For each of 8 crystals that contain titanium, the workflow calculated the transverse speed of sound, elastic constant C44, bulk modulus and volume per atom with PET-OMat-S, using UPET. The results are collected in the following table.

\begin{tabular}{lrrrrr}
\hline
crystal & structure & transverse speed of sound (km/s) & C44 (GPa) & bulk modulus (GPa) & volume per atom (Å³) \\
\hline
Ti3VWC5 & R3m & 4.957 & 195 & 269 & 10.0 \\
HfTi2C3 & P-3m1 & 4.558 & 170 & 243 & 11.0 \\
TiCoCuRu & P4mm & 2.885 & 80 & 171 & 13.0 \\
Ti3Al2Mo & P-3m1 & 3.161 & 46 & 133 & 16.1 \\
MgTiPt2 & P4/mmm & 2.023 & 81 & 129 & 15.9 \\
Ti2TaAlRu4 & P4/mmm & 3.340 & 98 & 211 & 14.7 \\
Ti4AlCoN2 & P-6m2 & 4.126 & 71 & 164 & 12.5 \\
TiFe2Mo & P4/mmm & 3.247 & 105 & 196 & 12.9 \\
\hline
\end{tabular}

Looking at the transverse speed of sound column, Ti3VWC5 stands at the top with 4.957 km/s, whereas MgTiPt2, at 2.023 km/s, has the lowest transverse speed of sound of the table. Comparing the columns shows that a lower transverse speed of sound mostly accompanies a larger volume per atom, even if the pattern has exceptions. A counterexample appears with Ti3Al2Mo and TiCoCuRu: with 16.1 Å³ against 13.0 Å³, Ti3Al2Mo has the larger volume per atom, and still its transverse speed of sound is higher, at 3.161 km/s compared with 2.885 km/s.